For 14 crystals of space group P-3m1 that contain oxygen the table gives band gaps. The numbers were calculated with HSE06@PBE, run in GPAW. The crystal structures were relaxed beforehand with r2SCAN, a different method from the one used here. Unlike the other columns, the mean atomic mass is fixed by the formula rather than calculated.

```
crystal	mean atomic mass (u)	band gap (eV)
Ca2SiO4	24.6	5.982
Mg2ZnO3	27.0	5.006
K2BaMgP2O8	30.7	7.317
K3NaTe2O8	37.4	4.497
As2O3	39.6	1.765
W2MoO9	50.6	1.934
Ba3MgNb2O9	51.1	4.692
CsMo2BiO8	55.1	4.877
Ba3SrNb2O9	55.3	4.869
Sb2O3	58.3	1.245
Ba4Nb2O9	58.6	4.858
ZrHf2O6	60.5	5.535
La2O3	65.2	5.711
Bi2O3	93.2	2.061
```

The largest band gap belongs to K2BaMgP2O8, at 7.317 eV, and the smallest band gap to Sb2O3, at 1.245 eV. Sorting by band gap does not put the mean atomic mass in any recognisable order. The mean band gap is 5.672 eV for the 3 crystals that contain magnesium and 3.939 eV for all the others.